Net spin moment per atom and density of states near the Fermi level in films with (001) faces

Here we collect the net spin moment per atom and density of states near the Fermi level of 6 films with (001) faces. The values come from calculations with PBE, run in SIESTA.

| crystal | crystal structure | film | net moment per atom (μB) | DOS within 0.2 eV of the Fermi level (states/eV per atom) |
|---|---|---|---|---|
| Mn3AsP2(001) | – | 9 Å, As at the surface | 0.971 | 0.7 |
| FeGe(001) | P2_13 | 4.7 Å | 1.089 | 0.8 |
| MnP(001) | Pnma | 5.8 Å | 1.084 | 0.8 |
| CoNiH2(001) | – | 7 Å, Co at the surface | 0.401 | 0.9 |
| TiAu2(001) | I4/mmm | 12.7 Å | 0.208 | 1.0 |
| Co(001) | fcc | 19.4 Å | 1.698 | 1.2 |

There is no clear trend between the net spin moment per atom and the density of states near the Fermi level among these crystals. Co(001) has the largest net spin moment per atom in the table, 1.698 μB. TiAu2(001) has the smallest, 0.208 μB.